**Distance to the site's neighbours and density of states near the Fermi level of point defects in crystals that contain tin: calculated values**

Calculations were carried out with VASP 6.6.1 at the r2SCAN level for 8 point defects in crystals that contain tin. The distance to the site's neighbours and density of states near the Fermi level obtained are listed below.

```
crystal,crystal structure,defect,mean distance to neighbours (Å),DOS within 0.4 eV of the Fermi level (states/eV per atom)
Nb3Sn,Pm-3n,25% Zn,2.87,1.182
PtSn4,Ccce,16.7% Pd,2.80,0.335
Au5Sn,R32,"Zr-doped, cell of 24 atoms",2.92,0.320
SnO,–,"12.5% N, sheet",2.20,0.233
SiGeSn2,R3m,"Sb-doped, cell of 28 atoms",2.74,0.172
Ge3Sn2C,P3m1,"N-doped, cell of 24 atoms",1.95,0.161
Si5Ge2Sn,P3m1,"Al-doped, cell of 32 atoms",2.42,0.082
Si4GeSn2C5,P3m1,25% Bi,2.26,0.055
```

- Where the density of states near the Fermi level is higher, the distance to the site's neighbours is mostly larger too.
- A departure from this tendency is seen for SnO with 12.5% N and Al-doped Si5Ge2Sn. Although the density of states near the Fermi level of SnO with 12.5% N (0.233 states/eV per atom) is higher than that of Al-doped Si5Ge2Sn (0.082 states/eV per atom), its distance to the site's neighbours is smaller, at 2.20 Å against 2.42 Å.
- The mean density of states near the Fermi level is 0.117 states/eV per atom for the 4 crystals that contain germanium and 0.517 states/eV per atom for those that do not.